Each row is one of 9 films that contain oxygen. The columns hold the band gap, ionisation energy and electron affinity. We calculated them in SIESTA 5.4.2 with optB88-vdW. The crystal structures were relaxed beforehand with a different method, PBEsol.

| crystal | crystal structure | film | band gap (eV) | ionisation energy (eV) | electron affinity (eV) |
|---|---|---|---|---|---|
| ScAlMgO4(11-20) | R3m | 8.1 Å | 3.84 | 5.78 | 1.9 |
| TaGaO4(110) | I4_1/amd | 9.1 Å | 3.36 | 7.75 | 4.4 |
| Ta2O5(110) | Cmmm | 3.7 Å | 2.75 | 6.70 | 4.0 |
| Y2O3(001) | P-42_1c | 11.7 Å | 2.65 | 4.09 | 1.4 |
| LiGaO2(11-20) | R-3m | 8.7 Å | 2.61 | 6.14 | 3.5 |
| Ga2O3(100) | C2/m | 17.9 Å | 2.16 | 7.27 | 5.1 |
| AlBiO3(11-20) | R3c | 10.7 Å | 2.14 | 6.10 | 4.0 |
| AlInO3(11-20) | R3c | 7.7 Å | 1.82 | 6.82 | 5.0 |
| Bi2SeO2(101) | I4/mmm | 7.4 Å | 1.72 | 4.85 | 3.1 |

Compare the ionisation energy with the electron affinity. On the whole, a higher ionisation energy comes with a larger electron affinity. The tendency does not always hold. For ScAlMgO4(11-20) the ionisation energy is 5.78 eV, for Bi2SeO2(101) it is 4.85 eV. The electron affinity of ScAlMgO4(11-20) is 1.9 eV, which is smaller than the 3.1 eV of Bi2SeO2(101). The largest electron affinity belongs to Ga2O3(100) (5.1 eV). The smallest electron affinity belongs to Y2O3(001) (1.4 eV).